### Band gaps of crystals that contain silicon

For 16 crystals that contain silicon we have calculated the band gaps with B3LYP, using PySCF, and the results are collected in the following table. The geometry of each crystal comes from an earlier relaxation with r2SCAN, which is a different method from the one used here. The mean atomic mass needs no calculation of this kind, since the formula determines it.

| crystal | band gap (eV) | mean atomic mass (u) |
|---|---|---|
| LiAlSi (half-Heusler) | 1.5 | 20.7 |
| BaSiF6 (R-3m) | 10.3 | 34.9 |
| Si3Ge (P3m1) | 2.0 | 39.2 |
| Si5Sn (I-4m2) | 1.6 | 43.2 |
| Si5Ge3 (Pm) | 1.8 | 44.8 |
| SiGe (zinc blende) | 1.8 | 50.4 |
| Si3Sn (P3m1) | 1.4 | 50.7 |
| Si3Ge5 (P-43m) | 1.4 | 55.9 |
| Si4Ge3Sn (Pmm2) | 1.6 | 56.1 |
| Si3Ge2Sn (P3m1) | 1.4 | 58.0 |
| Si5Sn3 (Pm) | 1.4 | 62.1 |
| SiSn (zinc blende) | 1.7 | 73.4 |
| SiSn (wurtzite) | 1.3 | 73.4 |
| SiSn (P3m1) | 1.3 | 73.4 |
| Cd2SiGeAs4 (I-4) | 1.1 | 78.2 |
| SiGeSn2 (P-4m2) | 1.0 | 84.5 |

A larger band gap mostly goes together with a lower mean atomic mass in this table, although some crystals depart from this. Exceptions exist, and SiSn (zinc blende) and Si3Sn provide one. Although SiSn (zinc blende) has the larger band gap of the two, 1.7 eV against 1.4 eV, its mean atomic mass of 73.4 u is higher than that of Si3Sn, 50.7 u. SiGe and LiAlSi also do not follow the tendency. With 1.8 eV, the band gap of SiGe is larger than the 1.5 eV of LiAlSi, while the mean atomic mass of SiGe, 50.4 u, is higher than that of LiAlSi, 20.7 u. Of all the crystals in the table, BaSiF6 has the largest band gap, 10.3 eV, and SiGeSn2 the smallest, 1.0 eV.